Listed below are 10 crystals of space group Amm2 together with their band gaps, as calculated with HSE06 in PySCF 2.15.1. These calculations start from structures previously relaxed with PBE. It should be kept in mind that the mean atomic mass follows from the formula alone and is not a computed result.

```
crystal,band gap (eV),mean atomic mass (u)
CaTiO3,3.76,27
BaTiO3,3.74,47
SrTiO3,3.36,37
PbTiO3,3.29,61
Al4As3P,2.06,45
Cd4SeS3,1.47,78
Al4SbAs2P,1.33,51
Al4Sb3As,1.02,69
Al2Ga2SbAs2P,0.89,62
In4AsP3,0.75,78
```

As a rule, crystals with a larger band gap tend to have a lower mean atomic mass, though the tendency is not strict. The tendency breaks down for Cd4SeS3 and Al2Ga2SbAs2P: Cd4SeS3 has the larger band gap of the two (1.47 eV against 0.89 eV), yet its mean atomic mass (78 u) is higher than that of Al2Ga2SbAs2P (62 u).